Listed below are 7 crystals of two elements together with their elastic constant C12 and maximum zone-centre phonon frequency without LO shift, as obtained from calculations with PBEsol in VASP.

| crystal | structure | C12 (GPa) | max. phonon at Γ, no LO shift (cm⁻¹) |
|---|---|---|---|
| NiMo3 | Cu3Au type | 237.9 | 268.2 |
| GaPd | P2_13 | 116.8 | 238.1 |
| GaAs | zinc blende | 49.6 | 262.7 |
| HgSe | zinc blende | 46.6 | 125.4 |
| NaI | rock salt | 7.7 | 120.5 |
| RbCl | rock salt | 5.4 | 114.2 |
| KNa2 | P6_3/mmc | 4.3 | 145.6 |

Among the entries, NiMo3 has the highest maximum zone-centre phonon frequency without LO shift, at 268.2 cm⁻¹, and RbCl has the lowest maximum zone-centre phonon frequency without LO shift, at 114.2 cm⁻¹. Ordering the crystals by elastic constant C12 shows that the maximum zone-centre phonon frequency without LO shift mostly follows. Those with a higher elastic constant C12 usually have a higher maximum zone-centre phonon frequency without LO shift. A counterexample is provided by NaI and KNa2. The former has the higher elastic constant C12, 7.7 GPa as opposed to 4.3 GPa, but the lower maximum zone-centre phonon frequency without LO shift, 120.5 cm⁻¹ as opposed to 145.6 cm⁻¹.